### Crystals of space group I-4 that contain selenium: lattice parameter c and mean nearest-neighbour distance

The table below lists the lattice parameter c and mean nearest-neighbour distance of 8 crystals of space group I-4 that contain selenium, as calculated with PBE in Quantum ESPRESSO.

```
crystal,c (Å),mean nearest-neighbour distance (Å)
ZnIn2Se4,11.75,2.541
In2CdSe4,11.78,2.644
Au2GePbSe4,12.73,2.564
AlGaCu2Se4,11.20,2.437
ZnGa2Se4,11.06,2.461
CaLa4ZnSe8,9.35,2.867
SiSnSe4,9.79,2.346
CaLa4CdSe8,9.26,2.946
```

The table offers no clear connection between the mean nearest-neighbour distance of a crystal and its lattice parameter c. The mean nearest-neighbour distance ranges from 2.346 Å for SiSnSe4 to 2.946 Å for CaLa4CdSe8.